Listed below are the density and volume per atom of 19 crystals of space group Amm2, each of them calculated at the PBE level with the unnamed plane-wave code.

| crystal | density (g/cm³) | volume per atom (Å³) |
|---|---|---|
| FePt | 14.9 | 14.0 |
| LuC | 10.1 | 15.4 |
| PbS | 7.3 | 27.1 |
| CdHg3Se4 | 7.0 | 30.4 |
| BaTlN | 6.2 | 31.9 |
| Bi2CS3 | 5.9 | 24.5 |
| RbTl2N | 5.8 | 36.2 |
| MgPtS3 | 5.7 | 18.5 |
| Tl3ICl2 | 5.4 | 41.2 |
| BaCd3Se4 | 5.2 | 31.4 |
| Ga2BAs3 | 5.0 | 20.9 |
| TiMoSi4 | 5.0 | 14.3 |
| Na3MgBiO4 | 4.7 | 14.3 |
| Be2Se3 | 4.3 | 19.7 |
| Al3InAs4 | 4.1 | 24.9 |
| B5As2 | 3.9 | 12.4 |
| Al2P3 | 2.6 | 18.8 |
| BeB2P3 | 2.5 | 14.0 |
| SiGeS3 | 2.3 | 28.7 |

Of all the crystals listed, Tl3ICl2 shows the largest volume per atom (41.2 Å³), while the smallest volume per atom belongs to B5As2 (12.4 Å³). No clear relation between the volume per atom and the density emerges from these results. Density is obtained by dividing the mean atomic mass by the volume per atom. When the mass is given in u and the volume in Å³, the quotient multiplied by 1.6605 yields the density in g/cm³. For the 3 crystals that contain thallium, the volume per atom averages 36.4 Å³, whereas for the remaining crystals it averages 20.6 Å³.